Here we compare 9 films that contain mercury in terms of their band gap and ionisation energy. The values were computed with PBEsol, using GPAW.

| crystal | crystal structure | film | band gap (eV) | ionisation energy (eV) |
|---|---|---|---|---|
| K4HgP2(11-20) | R-3m | 14.0 Å | 0.6 | 2.805 |
| K2HgO2(100) | I4/mmm | 7.8 Å | 1.4 | 2.847 |
| HgCdTe2(11-20) | R3m | 6.9 Å | 1.1 | 5.073 |
| HgS(110) | zinc blende | 6.3 Å | 0.9 | 5.536 |
| Cd3Hg3TeSe2S3(10-10) | P31m | 12.8 Å | 0.8 | 5.544 |
| Hg2PBr(11-20) | R3m | 6.4 Å | 1.7 | 5.670 |
| MgCd2HgSe4(010) | Cm | 8.6 Å | 1.4 | 5.791 |
| MgZn2HgS4(11-20) | P3m1 | 7.8 Å | 2.0 | 6.118 |
| CaHgF4(010) | Cmmm | 11.1 Å | 2.0 | 7.079 |

The ionisation energy spans a range from 2.805 eV for K4HgP2(11-20) to 7.079 eV for CaHgF4(010). On the whole, the band gap is larger in crystals whose ionisation energy is higher, although not in every case. A counterexample is provided by Cd3Hg3TeSe2S3(10-10) and K2HgO2(100). With an ionisation energy of 5.544 eV, Cd3Hg3TeSe2S3(10-10) lies above K2HgO2(100) at 2.847 eV, but its band gap, at 0.8 eV, is smaller than the 1.4 eV found for K2HgO2(100). K4HgP2(11-20) and K2HgO2(100) have almost equal ionisation energy, 2.805 eV and 2.847 eV, yet their band gap is quite different: 0.6 eV for the first and 1.4 eV for the second.